**The degree of spin polarisation near the Fermi level and maximum atomic spin moment of crystals that contain molybdenum**

For 10 crystals that contain molybdenum, the following table gives the degree of spin polarisation near the Fermi level and maximum atomic spin moment as calculated with r2SCAN in the unnamed code. The structures used here come from an earlier relaxation with PBE. We did not calculate the mean atomic mass. It is simply worked out from the chemical formula.

```
crystal             degree of spin polarisation (%)  mean atomic mass (u)  max. spin moment of an atom (μB)
TaCo3Ir3Mo (Pm)                                   5                   129                              1.43
NbCo3Ir3Mo (Pm)                                   5                   118                              1.45
Co3Mo (P6_3/mmc)                                 26                    68                              0.83
FeMo (P4/mmm)                                    38                    76                              2.80
Ba2MoGeO6 (P4/mmm)                               55                    54                              0.67
Ba2MoPbO6 (P4/mmm)                               69                    67                              0.48
TaMoO4 (Cmmm)                                    83                    57                              1.58
Cs2ZnMoF6 (Fm-3m)                               100                    54                              1.12
MoO2 (rutile)                                   100                    43                              1.19
Cs2MoCl6 (Fm-3m)                                100                    64                              1.42
```

As a rule of thumb, the degree of spin polarisation near the Fermi level tends to be lower where the mean atomic mass is higher. There are exceptions. Not all crystals follow this pattern. The mean atomic mass is higher for Cs2MoCl6 (64 u) than for Ba2MoGeO6 (54 u), whereas the degree of spin polarisation near the Fermi level of Cs2MoCl6 (100 %) is higher than that of Ba2MoGeO6 (55 %).